**Results for point defects in crystals that contain aluminium: gap between filled and empty levels and maximum atomic spin moment**

In the table below are the gap between filled and empty levels and maximum atomic spin moment of 11 point defects in crystals that contain aluminium. These values were not taken from elsewhere but calculated by us with HSE06 in VASP. The geometries entering these calculations come from an earlier relaxation with r2SCAN.

| crystal | crystal structure | defect | gap between filled and empty levels (eV) | max. spin moment of an atom (μB) |
|---|---|---|---|---|
| Al2Ga3N5 | I-4m2 | 10% Zn | 0.0 | 0.1 |
| AlGa5N6 | P31m | 5.56% C | 0.0 | 0.3 |
| AlGaCu2O4 | P-3m1 | 12.5% Mg | 0.3 | 0.1 |
| GaAlAs2 | R3m | As-on-Ga antisite (site 2 of 2), cell of 32 atoms | 0.4 | 0.0 |
| Al3As2P | I-4m2 | P interstitial, cell of 31 atoms | 0.5 | 0.2 |
| Al3B5N8 | Cm | Ge-doped, cell of 32 atoms | 1.0 | 0.2 |
| BaAl2O4 | P6_322 | P-doped, cell of 42 atoms | 1.1 | 0.3 |
| ScAl2Ga3N6 | Cm | 8.33% C | 1.8 | 0.4 |
| Li3AlGa2O6 | C2/m | Ni-doped, cell of 48 atoms | 2.0 | 0.9 |
| AlN | zinc blende | Ni-doped, cell of 54 atoms | 2.6 | 1.9 |
| Al3InN4 | P-43m | Fe-doped, cell of 32 atoms | 3.5 | 4.0 |

In most cases, the crystals whose maximum atomic spin moment is larger are also those whose gap between filled and empty levels is larger. This tendency does not hold everywhere. AlGa5N6 with 5.56% C has a larger maximum atomic spin moment than the As-on-Ga antisite in GaAlAs2 (0.3 μB against 0.0 μB), yet its gap between filled and empty levels of 0.0 eV is smaller than the 0.4 eV of the As-on-Ga antisite in GaAlAs2. Among these crystals, Fe-doped Al3InN4 has the largest maximum atomic spin moment, at 4.0 μB, while the As-on-Ga antisite in GaAlAs2 has the smallest, at 0.0 μB.